Calculated density of states near the Fermi level and distance to the site's neighbours of point defects in crystals that contain selenium

For 6 point defects in crystals that contain selenium, the table gives density of states near the Fermi level and distance to the site's neighbours as calculated with PBEsol in CP2K 2026.2.

| crystal | crystal structure | defect | DOS within 0.4 eV of the Fermi level (states/eV per atom) | mean distance to neighbours (Å) |
|---|---|---|---|---|
| Cd2SnSe3 | P-3m1 | Sb-doped, cell of 24 atoms | 0.134 | 2.9325 |
| GeSnSe4 | – | 16.7% Sb, sheet | 0.238 | 2.7325 |
| AgSnSe2 | R-3m | In-doped, cell of 28 atoms | 0.284 | 2.8387 |
| NbWSe4 | – | 25% Bi, sheet | 0.359 | 2.8371 |
| LaY3Se4 | Pm-3m | Lu-doped, cell of 32 atoms | 0.497 | 2.7725 |
| NbSeS | – | 8.33% P, sheet | 0.689 | 2.4744 |

On the whole, the crystals with a higher density of states near the Fermi level are those with a smaller distance to the site's neighbours, with some exceptions. Compare NbWSe4 with 25% Bi with GeSnSe4 with 16.7% Sb: NbWSe4 with 25% Bi has the higher density of states near the Fermi level, 0.359 states/eV per atom against 0.238 states/eV per atom, and still its distance to the site's neighbours (2.8371 Å) is larger than that of GeSnSe4 with 16.7% Sb (2.7325 Å). On average, the distance to the site's neighbours is 2.8346 Å for the 3 crystals that contain tin and 2.6947 Å for the others. Sb-doped Cd2SnSe3 shows the largest distance to the site's neighbours here (2.9325 Å), NbSeS with 8.33% P the smallest (2.4744 Å).